### Computed work function and density of states near the Fermi level of films that contain cobalt

The table lists work function and density of states near the Fermi level for 9 films that contain cobalt, all calculated with WC in SIESTA. Relaxation of the structures had been done with PBE, ahead of the calculations listed here.

| crystal | crystal structure | film | work function (eV) | DOS within 0.2 eV of the Fermi level (states/eV per atom) |
|---|---|---|---|---|
| FeCo2Pt3(010) | C2/m | 7.6 Å | 4.80 | 1.2 |
| FeCo(110) | CsCl type | 12.1 Å | 4.72 | 0.6 |
| CoNi2Si6(11-20) | P-3m1 | 3.8 Å | 4.48 | 0.4 |
| TiVCo2Si2(010) | P2_1/m | 5.5 Å | 4.45 | 1.3 |
| HfCo2Si2(100) | I4/mmm | 7.5 Å | 4.43 | 1.0 |
| CoAgSn2(010) | Pmn2_1 | 6.9 Å | 4.35 | 0.9 |
| Al5Co2(100) | C2/m | 4.2 Å | 4.22 | 0.7 |
| CoSn(10-10) | P6/mmm | 6.1 Å | 4.14 | 1.2 |
| Ti3CoPd2Ge3(010) | Amm2 | 22.9 Å | 3.71 | 0.8 |

At the top of the range in density of states near the Fermi level stood TiVCo2Si2(010) with 1.3 states/eV per atom, and at the bottom CoNi2Si6(11-20) with 0.4 states/eV per atom. The work function and the density of states near the Fermi level did not follow each other in any clear way here. A similar work function (4.48 eV for CoNi2Si6(11-20), 4.45 eV for TiVCo2Si2(010)) did not mean a similar density of states near the Fermi level, which came out as 0.4 states/eV per atom and 1.3 states/eV per atom.